Minimum direct gaps of crystals that contain chlorine

For 6 crystals that contain chlorine, the minimum direct gaps below were calculated with PBE0 in VASP. All calculations use structures relaxed earlier with r2SCAN+D3(BJ). Mean atomic masses are taken from the formula and were not calculated.

```
crystal      structure  mean atomic mass (u)  minimum direct gap (eV)
Na2La2AsCl5     I4/mmm                 57.60                    1.202
Na2La2NCl5      I4/mmm                 51.51                    1.243
SnH9C3Cl        P2_1/m                 14.23                    6.790
Na2La2BiCl5     I4/mmm                 71.00                    1.110
Na2La2SbCl5     I4/mmm                 62.28                    1.134
NbCl3O        P4_2/mnm                 43.05                    4.492
```

The order by mean atomic mass is the order by minimum direct gap reversed, without exception. The largest minimum direct gap belongs to SnH9C3Cl, the smallest to Na2La2BiCl5.